Below are 14 crystals that contain tantalum. For each, the volume per atom and Young's modulus were calculated. The calculations used SevenNet-l3i5 in SevenNet.

```json
[
  {"crystal": "TaNbVC3", "structure": "P3m1", "volume per atom (Å³)": 10.68, "Young's modulus (GPa)": 402.07},
  {"crystal": "Ta4V2C3N3", "structure": "P-62m", "volume per atom (Å³)": 10.43, "Young's modulus (GPa)": 322.69},
  {"crystal": "TaVMoC3", "structure": "P3m1", "volume per atom (Å³)": 10.29, "Young's modulus (GPa)": 299.61},
  {"crystal": "TaRuO4", "structure": "Cmmm", "volume per atom (Å³)": 11.42, "Young's modulus (GPa)": 206.19},
  {"crystal": "Ta3Co3SiGe2", "structure": "P-6", "volume per atom (Å³)": 13.98, "Young's modulus (GPa)": 146.04},
  {"crystal": "Ti2TaVSi8", "structure": "C222", "volume per atom (Å³)": 13.89, "Young's modulus (GPa)": 178.77},
  {"crystal": "Ta3Co3SiGe2", "structure": "P-62m", "volume per atom (Å³)": 13.96, "Young's modulus (GPa)": 183.22},
  {"crystal": "Ba3TaRu2O9", "structure": "P4/mmm", "volume per atom (Å³)": 13.74, "Young's modulus (GPa)": 176.23},
  {"crystal": "TaAlO4", "structure": "Pnc2", "volume per atom (Å³)": 10.40, "Young's modulus (GPa)": 219.96},
  {"crystal": "KLiTa2O6", "structure": "Fm-3m", "volume per atom (Å³)": 12.76, "Young's modulus (GPa)": 270.73},
  {"crystal": "Ta6FeNi", "structure": "Pm-3", "volume per atom (Å³)": 16.78, "Young's modulus (GPa)": 180.27},
  {"crystal": "TaNbW2Mo2", "structure": "Amm2", "volume per atom (Å³)": 16.73, "Young's modulus (GPa)": 159.59},
  {"crystal": "TiTa2Mo2C5", "structure": "I4/mmm", "volume per atom (Å³)": 10.74, "Young's modulus (GPa)": 324.47},
  {"crystal": "TiTaAl2", "structure": "Pmmm", "volume per atom (Å³)": 16.52, "Young's modulus (GPa)": 86.18}
]
```

In volume per atom, Ta6FeNi leads the table with 16.78 Å³. TaVMoC3 comes last with 10.29 Å³. The Young's modulus tends to fall as the volume per atom rises. It is mostly lower where the volume per atom is larger. TaNbVC3 is an exception. Its volume per atom is larger than that of TaVMoC3, 10.68 Å³ against 10.29 Å³. Yet its Young's modulus is higher, 402.07 GPa against 299.61 GPa. Ta6FeNi and Ta3Co3SiGe2 (P-6) form another exception. Ta6FeNi has the larger volume per atom, 16.78 Å³ against 13.98 Å³. Its Young's modulus is nonetheless higher, 180.27 GPa against 146.04 GPa. Averaged over the 4 crystals that contain carbon, the volume per atom is 10.54 Å³. Averaged over the others, it is 14.02 Å³.